### Ionisation energy, minimum direct gap and electron affinity for films that contain sulfur, as calculated

We list below the ionisation energy, minimum direct gap and electron affinity of 13 films that contain sulfur. None of these numbers is measured: all come from LDA calculations run in VASP. The crystal structures used here had been relaxed beforehand with PBEsol.

| crystal | crystal structure | film | ionisation energy (eV) | minimum direct gap (eV) | electron affinity (eV) |
|---|---|---|---|---|---|
| SiS2(110) | I-42d | 13.6 Å | 6.893 | 2.42 | 4.5 |
| LiGaS2(010) | Pna2_1 | 15.8 Å | 6.545 | 2.77 | 3.8 |
| Zn2SeS(11-20) | P3m1 | 7.8 Å | 6.203 | 2.33 | 3.9 |
| Na4SnS4(001) | P-42_1c | 10.4 Å | 6.093 | 1.99 | 4.1 |
| ZnCd2SeS2(100) | I-4m2 | 8.1 Å | 5.917 | 1.43 | 4.5 |
| PtSnS4(110) | Imma | 5.1 Å | 5.835 | 0.35 | 5.5 |
| K3Ag2Bi5S10(11-20) | – | 10 Å, Ag at the surface | 5.540 | 0.78 | 4.9 |
| GeSnTeS(11-20) | R3m | 4.2 Å | 5.021 | 1.20 | 4.1 |
| K3Na2Bi5S10(11-20) | – | 10 Å, Na at the surface | 5.018 | 1.03 | 4.0 |
| GeSnSeS(11-20) | R3m | 6.0 Å | 4.655 | 0.59 | 4.3 |
| Pb5SeS4(010) | Immm | 8.9 Å | 4.634 | 0.73 | 3.9 |
| Rb2K3Bi5S10(11-20) | – | 10 Å, Rb at the surface | 4.393 | 1.16 | 3.2 |
| LaAgSO(100) | P4/nmm | 8.1 Å | 4.302 | 1.17 | 3.1 |

In most of the table, the ionisation energy grows with the minimum direct gap, so that a larger minimum direct gap tends to come with a higher ionisation energy. One exception: LaAgSO(100) has a larger minimum direct gap than PtSnS4(110) (1.17 eV against 0.35 eV), while its ionisation energy is lower (4.302 eV against 5.835 eV).